Table of Young's modulus, elastic constant C12 and formation energy: crystals of three elements

For each of 10 crystals of three elements, the table lists the Young's modulus, elastic constant C12 and formation energy. These are computed values, obtained with PET-OMAD-S as implemented in UPET 0.3.1.

| crystal | structure | Young's modulus (GPa) | C12 (GPa) | formation energy (eV/atom) |
|---|---|---|---|---|
| Ca4SiBr4 | P-43m | 14.29 | 20.4 | −1.3518 |
| Nb4CN3 | P4/mmm | 387.14 | 286.0 | −1.0497 |
| HfAl2Ru | F-43m | 83.53 | 148.7 | −0.4449 |
| Al2CdPt | P-3m1 | 58.08 | 3.6 | −0.4055 |
| Ga2AsP | P-4m2 | 102.96 | 27.6 | −0.3505 |
| Al3InSb4 | P-43m | 67.09 | 36.6 | −0.1009 |
| TiNbMo2 | Heusler | 99.20 | 139.1 | −0.0837 |
| ZrTiTa12 | R-3 | 69.01 | 145.6 | 0.0339 |
| CaMg10Cd | P6/mmm | 40.26 | 23.2 | 0.0912 |
| GeSn2Pb | P3m1 | 38.16 | 31.0 | 0.1377 |

On the whole, a higher Young's modulus goes together with a higher elastic constant C12 in this table. The tendency does not hold for Ga2AsP and ZrTiTa12. With 102.96 GPa against 69.01 GPa, Ga2AsP has the higher Young's modulus, but with 27.6 GPa against 145.6 GPa, its elastic constant C12 is lower. Of the crystals in the table, Nb4CN3 has the highest elastic constant C12 (286.0 GPa) and Al2CdPt the lowest (3.6 GPa).